The defect formation energy, outward shift of the neighbours and maximum shift of a host atom of point defects in crystals that contain antimony from calculation

Each row of the table is one of 8 point defects in crystals that contain antimony. The columns give the defect formation energy, outward shift of the neighbours and maximum shift of a host atom. All entries were obtained with rev-vdW-DF2 in VASP 6.6.1.

```
crystal,crystal structure,defect,defect formation energy (eV),mean outward shift of neighbours (Å),max. shift of a host atom (Å)
SbS,P-3m1,"S vacancy (site 3 of 3), cell of 35 atoms",1.6,-0.247,0.340
BSbN2,P3m1,"N vacancy (site 4 of 4), cell of 31 atoms",5.9,0.222,0.258
SnSb2Te4,R-3m,"Sb vacancy, cell of 27 atoms",1.3,-0.024,0.229
GeSb2Te3Se,R3m,"Ge vacancy, cell of 27 atoms",1.2,-0.047,0.211
ScGe2SbTe5,P3m1,"Te vacancy (next to 6 Ge), cell of 35 atoms",2.4,-0.103,0.183
Ge2BiSb3Te8,Pm,"Sb-on-Ge antisite (site 1 of 2), cell of 28 atoms",0.3,0.096,0.135
GeBiSbS4,R3m,"Bi-on-Ge antisite, cell of 28 atoms",0.0,0.123,0.125
Sb4Te2Se3S,Cm,"S-on-Se antisite (site 1 of 3), cell of 30 atoms",-0.1,-0.036,0.053
```

A crystal's outward shift of the neighbours gives no clear hint of its maximum shift of a host atom in this set.